# Crystals of space group I-42m: band gap, formation energy and volume per atom

Calculated data: band gap, formation energy and volume per atom of 13 crystals of space group I-42m. Method: vdW-DF-cx. Program: SIESTA 5.4.2.

| crystal | band gap (eV) | formation energy (eV/atom) | volume per atom (Å³) |
|---|---|---|---|
| ZnCu2PbSe4 | 0.00 | -0.2228 | 24.6 |
| Zn2GaCuTe4 | 0.67 | -0.2280 | 28.0 |
| Cu2ZnSnSe4 | 0.00 | -0.2884 | 23.8 |
| Mg2GaCuTe4 | 0.89 | -0.4666 | 30.7 |
| TiZnCu2Se4 | 0.46 | -0.4949 | 22.4 |
| ZrZnCu2Se4 | 0.81 | -0.5402 | 23.4 |
| Cu2ZnSnS4 | 0.00 | -0.5937 | 19.9 |
| Ca2GaCuTe4 | 0.74 | -0.6732 | 34.5 |
| TiZnCu2S4 | 0.66 | -0.9054 | 18.7 |
| K3NbO8 | 2.73 | -1.6697 | 15.1 |
| K3TaO8 | 2.99 | -1.6785 | 15.2 |
| Rb3TaO8 | 3.00 | -1.6885 | 16.8 |
| Cs3TaO8 | 3.04 | -1.7337 | 18.7 |

There is a tendency here. Crystals with a higher formation energy usually have a larger volume per atom. Compare Cu2ZnSnSe4 with Ca2GaCuTe4. Cu2ZnSnSe4 has the higher formation energy (-0.2884 eV/atom against -0.6732 eV/atom), but its volume per atom is smaller (23.8 Å³ against 34.5 Å³). K3NbO8 and Cs3TaO8 do not follow the trend either. The formation energy of K3NbO8 (-1.6697 eV/atom) is higher than that of Cs3TaO8 (-1.7337 eV/atom), but the volume per atom of K3NbO8 (15.1 Å³) is smaller than the volume per atom of Cs3TaO8 (18.7 Å³).